### Results table: electron affinity, mean nearest-neighbour distance and minimum direct gap of single layers that contain bromine

For 6 single layers that contain bromine, the electron affinity, mean nearest-neighbour distance and minimum direct gap were calculated in SIESTA at the AM05 level and are listed below.

| crystal | electron affinity (eV) | mean nearest-neighbour distance (Å) | minimum direct gap (eV) |
|---|---|---|---|
| MgBr2 | 2.202 | 2.6994 | 5.15 |
| ZnCd3Br8 | 3.283 | 2.7143 | 3.65 |
| LiSbBr4 | 4.491 | 2.7915 | 2.22 |
| NaSbBr4 | 4.647 | 2.8443 | 2.18 |
| AgSbBr4 | 4.481 | 2.8242 | 1.32 |
| CuSbBr4 | 4.173 | 2.7272 | 0.53 |

As a general tendency, a larger electron affinity goes with a larger mean nearest-neighbour distance in this table. Compare LiSbBr4 with AgSbBr4. The electron affinity of LiSbBr4 is larger (4.491 eV against 4.481 eV), yet its mean nearest-neighbour distance (2.7915 Å) is smaller than that of AgSbBr4 (2.8242 Å). The largest mean nearest-neighbour distance in the table belongs to NaSbBr4 (2.8443 Å), the smallest to MgBr2 (2.6994 Å).